# Calculated surface energy and mean nearest-neighbour distance of films with (11-20) faces that contain sulfur

Below are 13 films with (11-20) faces that contain sulfur with their surface energy and mean nearest-neighbour distance. All values were calculated with PBEsol using SIESTA.

| crystal | crystal structure | film | surface energy (J/m²) | mean nearest-neighbour distance (Å) |
|---|---|---|---|---|
| InCuSeS(11-20) | P3m1 | 8.0 Å | 0.328 | 2.39 |
| KYS2(11-20) | R-3m | 6.1 Å | 0.906 | 2.75 |
| MgCdS2(11-20) | P3m1 | 6.2 Å | 0.575 | 2.44 |
| InCuTeS(11-20) | R3m | 6.3 Å | 0.405 | 2.41 |
| Zn2SeS(11-20) | R3m | 5.8 Å | 0.582 | 2.33 |
| CaCu2S2(11-20) | P-3m1 | 3.8 Å | 0.769 | 2.34 |
| TaHgS2(11-20) | R-3m | 5.0 Å | 0.859 | 2.53 |
| CdHgS2(11-20) | R3m | 6.2 Å | 0.455 | 2.49 |
| Sc2CS(11-20) | P3m1 | 5.6 Å | 1.033 | 2.15 |
| CdHgTeS(11-20) | P3m1 | 8.7 Å | 0.191 | 2.58 |
| S(11-20) | Pm-3m | 16.0 Å | 0.462 | 2.47 |
| NaScTeS(11-20) | R3m | 6.0 Å | 0.724 | 2.63 |
| Pb2SeS(11-20) | R-3m | 8.6 Å | 0.425 | 2.80 |

Sc2CS(11-20) comes out on top for surface energy with 1.033 J/m², while CdHgTeS(11-20) sits at the bottom with 0.191 J/m². The mean nearest-neighbour distance doesn't follow the surface energy in any obvious pattern across this table. The 3 crystals that contain cadmium have a mean surface energy of 0.407 J/m², the others one of 0.649 J/m².